# Computed ionisation energy, minimum direct gap and electron affinity for films that contain aluminium

This table gives calculated values, not measured ones: the ionisation energy, minimum direct gap and electron affinity of 9 films that contain aluminium, obtained with LAK in VASP. All calculations use structures relaxed beforehand with r2SCAN.

```json
[
  {"crystal": "Al2GaIn2P5(11-20)", "crystal structure": "R3m", "film": "6.0 Å", "ionisation energy (eV)": 5.76, "minimum direct gap (eV)": 1.104, "electron affinity (eV)": 4.682},
  {"crystal": "AlAgO2(010)", "crystal structure": "Pna2_1", "film": "3.4 Å", "ionisation energy (eV)": 6.33, "minimum direct gap (eV)": 1.936, "electron affinity (eV)": 4.397},
  {"crystal": "Al5As3P2(11-20)", "crystal structure": "R3m", "film": "7.9 Å", "ionisation energy (eV)": 5.86, "minimum direct gap (eV)": 2.008, "electron affinity (eV)": 4.017},
  {"crystal": "InAlN2(010)", "crystal structure": "Pna2_1", "film": "10.0 Å", "ionisation energy (eV)": 5.70, "minimum direct gap (eV)": 1.747, "electron affinity (eV)": 3.954},
  {"crystal": "AlSb(11-20)", "crystal structure": "wurtzite", "film": "4.4 Å", "ionisation energy (eV)": 5.46, "minimum direct gap (eV)": 1.891, "electron affinity (eV)": 3.647},
  {"crystal": "ScAl5N6(010)", "crystal structure": "C2/m", "film": "13.2 Å", "ionisation energy (eV)": 4.85, "minimum direct gap (eV)": 1.383, "electron affinity (eV)": 3.465},
  {"crystal": "AlAs(10-10)", "crystal structure": "wurtzite", "film": "3.5 Å", "ionisation energy (eV)": 5.87, "minimum direct gap (eV)": 2.982, "electron affinity (eV)": 2.898},
  {"crystal": "Sc4AlN5(010)", "crystal structure": "Immm", "film": "6.7 Å", "ionisation energy (eV)": 3.90, "minimum direct gap (eV)": 1.089, "electron affinity (eV)": 2.808},
  {"crystal": "AlN(110)", "crystal structure": "zinc blende", "film": "12.4 Å", "ionisation energy (eV)": 5.85, "minimum direct gap (eV)": 3.590, "electron affinity (eV)": 2.599}
]
```

The largest minimum direct gap belongs to AlN(110) (3.590 eV), the smallest to Sc4AlN5(010) (1.089 eV). A larger minimum direct gap tends to go with a higher ionisation energy in this table.

Counter to this tendency, the ionisation energy of AlN(110) (5.85 eV) is lower than that of AlAgO2(010) (6.33 eV), even though the minimum direct gap of AlN(110) is larger (3.590 eV vs 1.936 eV). The comparison of AlSb(11-20) with Al2GaIn2P5(11-20) gives another counterexample. Although AlSb(11-20) has the larger minimum direct gap of the two (1.891 eV against 1.104 eV), its ionisation energy is lower than that of Al2GaIn2P5(11-20), at 5.46 eV against 5.76 eV. For Al2GaIn2P5(11-20) and Sc4AlN5(010), the ionisation energy differs clearly (5.76 eV and 3.90 eV), although the minimum direct gap is nearly the same (1.104 eV and 1.089 eV).